## Table of shear modulus and mean nearest-neighbour distance, crystals that contain niobium

This table holds calculated shear modulus and mean nearest-neighbour distance for 12 crystals that contain niobium. The method was PET-OMat-S, and the program was UPET.

```
crystal,structure,shear modulus (GPa),mean nearest-neighbour distance (Å)
Hf5NbB4,P4/m,88,2.275
TiNb2Al9,C2/m,88,2.707
TaNbV2N4,Pm,226,2.110
TiNbGe4,F222,84,2.654
Hf2NbCN2,Imm2,146,2.240
TiNb5Cr2C4,Pm,98,2.112
Ti2NbVO8,Immm,89,1.985
NbN,NiAs type,176,2.229
NaNbS2,P6_3/mmc,45,2.596
NbSnH4,R-3m,18,2.003
Ta2NbAl9,Fmmm,91,2.728
Ta4Nb4PC7,Imm2,93,2.281
```

Top of the range in shear modulus: TaNbV2N4, 226 GPa. Bottom: NbSnH4, 18 GPa. The shear modulus and the mean nearest-neighbour distance show no clear relation in this table.